The table below holds shear modulus, band gap and lattice parameter a for 15 crystals with the cubic perovskite structure. All values were calculated with PBEsol using GPAW 26.7.0.

\begin{tabular}{lrrr}
\hline
crystal & shear modulus (GPa) & band gap (eV) & a (Å) \\
\hline
CsCdI3 & 10 & 0.00 & 5.892 \\
CsGeCl3 & 17 & 0.54 & 5.198 \\
CsScBr3 & 18 & 0.00 & 5.351 \\
CsScCl3 & 22 & 0.00 & 5.057 \\
LaNbO3 & 42 & 0.00 & 4.016 \\
BaLiH3 & 43 & 2.04 & 3.958 \\
LiSrH3 & 50 & 1.63 & 3.766 \\
KBiO3 & 73 & 0.00 & 4.205 \\
RbBiO3 & 74 & 0.00 & 4.248 \\
BaZrO3 & 100 & 3.13 & 4.179 \\
SrFeO3 & 102 & 0.00 & 3.807 \\
BaVO3 & 119 & 0.00 & 3.915 \\
SiPbO3 & 130 & 1.50 & 3.711 \\
BaSiO3 & 138 & 1.45 & 3.794 \\
CaSiO3 & 161 & 3.77 & 3.585 \\
\hline
\end{tabular}

The highest shear modulus belongs to CaSiO3 (161 GPa) and the lowest to CsCdI3 (10 GPa). Where the shear modulus is higher, the lattice parameter a is mostly smaller. RbBiO3 and LaNbO3 go against the trend. Shear modulus: 74 GPa and 42 GPa. Lattice parameter a: 4.248 Å and 4.016 Å, so the lattice parameter a of RbBiO3 is larger.